Below are 18 crystals that contain arsenic. We calculated their densities of states near the Fermi level with LDA, using SIESTA. The structures used here come from an earlier relaxation with PBE, which is another method. Note the difference: the mean atomic mass is not computed. It is fixed by the formula.

| crystal | DOS within 0.2 eV of the Fermi level (states/eV per atom) | mean atomic mass (u) |
|---|---|---|
| Mn2AlAs (P2_1) | 0.759 | 53 |
| Sc2AlAs3 (Immm) | 0.180 | 57 |
| Al2GaAs2N (Imm2) | 0.030 | 48 |
| TaNbAsP (Cm) | 0.161 | 95 |
| SrCu4As2 (R-3m) | 0.206 | 70 |
| CoAs (Pnma) | 0.789 | 67 |
| Ta2AsP (Imm2) | 0.143 | 117 |
| SnAs2Te2S2 (I-4m2) | 0.617 | 84 |
| CrCuAs (P-62m) | 0.474 | 63 |
| CrCoAs (P-62m) | 1.185 | 62 |
| MnWAs (P4/nmm) | 0.964 | 105 |
| MnNiAs (half-Heusler) | 0.279 | 63 |
| Ag6AsP (P-6m2) | 0.221 | 94 |
| GaInBAs3 (P3m1) | 0.044 | 70 |
| GaInSbAs (R3m) | 0.119 | 95 |
| Al2Ga3As4N (R3m) | 0.075 | 58 |
| CrFeAs (P-62m) | 1.161 | 61 |
| CoNiSi2As2 (R3m) | 0.449 | 54 |

Al2GaAs2N has the lowest density of states near the Fermi level of all entries. CrCoAs has the highest density of states near the Fermi level. In this table, mean atomic mass and density of states near the Fermi level show no clear relation. For CrCoAs and MnNiAs, the mean atomic mass is close: 62 u versus 63 u. The density of states near the Fermi level is not close: 1.185 states/eV per atom versus 0.279 states/eV per atom. The mean density of states near the Fermi level is 0.940 states/eV per atom for the 3 crystals that contain chromium. It is 0.336 states/eV per atom for the remaining crystals.